This table covers 10 crystals that contain nitrogen. For each crystal it gives the maximum zone-centre phonon frequency without LO shift, density of states at the Fermi level and minimum optical phonon frequency. The values come from calculations with PBEsol, run in VASP 6.6.1.

\begin{tabular}{lrrrr}
\hline
crystal & structure & max. phonon at Γ, no LO shift (cm⁻¹) & DOS at the Fermi level (states/eV per atom) & min. optical phonon at Γ (cm⁻¹) \\
\hline
AlGaPN & Pmm2 & 577 & 0.041 & 149.9 \\
MoN & P6\_3/mmc & 614 & 0.364 & 115.3 \\
GaInSbN & P3m1 & 535 & 0.237 & 52.1 \\
TiN & P6\_3/mmc & 654 & 0.593 & 276.1 \\
VN & WC type & 609 & 0.139 & 576.7 \\
WN & P6\_3/mmc & 610 & 0.304 & 81.0 \\
Sc3AlN & Pm-3m & 516 & 0.470 & 222.7 \\
Zr2CN & P4/mmm & 522 & 0.243 & 215.9 \\
HfTiN & Pmn2\_1 & 603 & 0.472 & 55.8 \\
YSc2N3 & P-3m1 & 615 & 0.023 & 152.2 \\
\hline
\end{tabular}

No crystal in the table has a density of states at the Fermi level above that of TiN, which is 0.593 states/eV per atom. None has a density of states at the Fermi level below that of YSc2N3, which is 0.023 states/eV per atom. Knowing the maximum zone-centre phonon frequency without LO shift of a crystal here says little about its density of states at the Fermi level. MoN and YSc2N3 have nearly the same maximum zone-centre phonon frequency without LO shift, 614 cm⁻¹ and 615 cm⁻¹. Their density of states at the Fermi level differs clearly, with 0.364 states/eV per atom against 0.023 states/eV per atom.